### Calculated values of work function and mean nearest-neighbour distance for films with (001) faces

The following table reports calculated work function and mean nearest-neighbour distance for 8 films with (001) faces, obtained with PBEsol in VASP 6.6.1.

| crystal | crystal structure | film | work function (eV) | mean nearest-neighbour distance (Å) |
|---|---|---|---|---|
| Pt2Mo(001) | Immm | 4.1 Å | 5.716 | 2.7235 |
| Ni2Cu3(001) | Immm | 6.2 Å | 4.831 | 2.4369 |
| Au3Pd4Sn8(001) | – | 10 Å, Pd at the surface | 4.560 | 2.6185 |
| MnAl2FeSn2(001) | P-4m2 | 12.0 Å | 4.556 | 2.5475 |
| HfNi3Si4(001) | – | 11 Å, Hf at the surface | 4.316 | 2.3235 |
| Al12Mo(001) | Im-3 | 11.3 Å | 4.096 | 2.6855 |
| ZrSi2(001) | Fddd | 4.5 Å | 3.692 | 2.5059 |
| Y(001) | – | 8 Å, Y at the surface | 2.930 | 3.4236 |

The work function does not follow the mean nearest-neighbour distance in any clear way across the table. With a mean nearest-neighbour distance of 3.4236 Å, Y(001) stands at the upper end of the range, while HfNi3Si4(001), at 2.3235 Å, marks the lower end.